This report covers 6 films that contain aluminium. Their surface energy, density of states near the Fermi level and mean nearest-neighbour distance were obtained from AM05 calculations carried out in SIESTA and are given in the following table.

| crystal | crystal structure | film | surface energy (J/m²) | DOS within 0.2 eV of the Fermi level (states/eV per atom) | mean nearest-neighbour distance (Å) |
|---|---|---|---|---|---|
| Zr3Al(0001) | P6_3/mmc | 7.5 Å | 2.0 | 1.763 | 2.97 |
| Y2AlNi2(100) | Immm | 8.3 Å | 1.7 | 0.874 | 2.56 |
| AlRu(110) | CsCl type | 4.2 Å | 2.8 | 1.486 | 2.56 |
| ZnAl4Cu(100) | I422 | 12.4 Å | 1.4 | 0.400 | 2.52 |
| AlCoRh(11-20) | P3m1 | 5.4 Å | 2.4 | 1.298 | 2.42 |
| Al3Ni2(10-11) | R-3m | 9.5 Å | 1.8 | 0.593 | 2.40 |

On the whole, density of states near the Fermi level and surface energy move in the same direction across the table, although individual crystals depart from this. The comparison of Zr3Al(0001) with AlRu(110) runs against this tendency. Although the density of states near the Fermi level of Zr3Al(0001) is higher, at 1.763 states/eV per atom compared with 1.486 states/eV per atom, its surface energy of 2.0 J/m² is lower than the 2.8 J/m² of AlRu(110).